I calculated the distance to the site's neighbours, maximum gap near the Fermi level and substitution energy of 8 point defects in crystals that contain antimony with PBEsol in the unnamed plane-wave code, and the table below lists the results.

| crystal | crystal structure | defect | mean distance to neighbours (Å) | max. gap near the Fermi level (eV) | substitution energy (eV) |
|---|---|---|---|---|---|
| Ba2LaSbO6 | R-3 | Zn-doped, cell of 40 atoms | 2.1986 | 3.182 | 7.32 |
| BiSb3Te6 | – | I-doped, sheet, cell of 30 atoms | 3.2695 | 0.290 | -0.17 |
| SbS2 | – | Se-doped, sheet, cell of 30 atoms | 2.5493 | 1.224 | 0.14 |
| PbSbS2Br | C2/m | Cl-doped, cell of 30 atoms | 2.9568 | 0.966 | -0.17 |
| BiSbTeSe2 | – | P-doped, sheet, cell of 35 atoms | 2.9769 | 0.763 | 1.24 |
| ScPtSb | half-Heusler | Hf-doped, cell of 48 atoms | 2.6889 | 0.693 | 1.42 |
| GeSb2Se4 | – | Cl-doped, sheet, cell of 28 atoms | 2.7120 | 0.201 | -0.49 |
| K2NbSbO6 | Pmm2 | Sr-doped, cell of 40 atoms | 2.7692 | 0.483 | -3.05 |

I get the lowest substitution energy for Sr-doped K2NbSbO6 (-3.05 eV) and the highest substitution energy for Zn-doped Ba2LaSbO6 (7.32 eV). As a rough rule, a higher substitution energy comes with a larger maximum gap near the Fermi level in these crystals. Hf-doped ScPtSb and Se-doped SbS2 do not fit the trend: substitution energy 1.42 eV against 0.14 eV, yet maximum gap near the Fermi level 0.693 eV against 1.224 eV, so the maximum gap near the Fermi level of Hf-doped ScPtSb is smaller.

Defect energies are for neutral defects, with atoms exchanged with the pure elements.